Calculated mean nearest-neighbour distance and density of states near the Fermi level of crystals that contain titanium

For 12 crystals that contain titanium, we calculated mean nearest-neighbour distance and density of states near the Fermi level with r2SCAN+D3(BJ)-ATM, using the unnamed plane-wave code. The results are given in the following table. The mean atomic mass listed in the table is not a calculated result. It follows directly from the chemical formula.

| crystal | structure | mean atomic mass (u) | mean nearest-neighbour distance (Å) | DOS within 0.2 eV of the Fermi level (states/eV per atom) |
|---|---|---|---|---|
| Ti4O5 | I4/m | 30.16 | 2.0289 | 0.41 |
| Ti4C3O | R-3m | 30.44 | 2.1080 | 0.38 |
| Ti2CN | R-3m | 30.44 | 2.1312 | 0.32 |
| Ti3NbN4 | P4/mmm | 36.57 | 2.1040 | 0.41 |
| Ti3IrSi4 | Pm | 56.02 | 2.4666 | 0.48 |
| HfTiCN | P3m1 | 63.09 | 2.2269 | 0.47 |
| HfTiN2 | Pmmn | 63.59 | 2.1724 | 0.32 |
| Ti2Ta2NbSi5 | R3m | 69.10 | 2.5401 | 0.51 |
| TiWSi2Ge2 | F222 | 72.19 | 2.5382 | 0.30 |
| HfTi2Ta2Si5 | R3m | 77.65 | 2.5543 | 0.51 |
| TiTe | WC type | 87.73 | 2.7789 | 0.29 |
| MgTiPt2 | P4/mmm | 115.58 | 2.7374 | 0.37 |

There is a general tendency for the mean nearest-neighbour distance to be larger in crystals whose mean atomic mass is higher. Against this trend, HfTiN2 has a higher mean atomic mass than Ti3IrSi4 (63.59 u versus 56.02 u), and still the mean nearest-neighbour distance of HfTiN2 is smaller: 2.1724 Å against 2.4666 Å. At the upper end of the mean nearest-neighbour distance column stands TiTe with 2.7789 Å. At the lower end stands Ti4O5 with 2.0289 Å.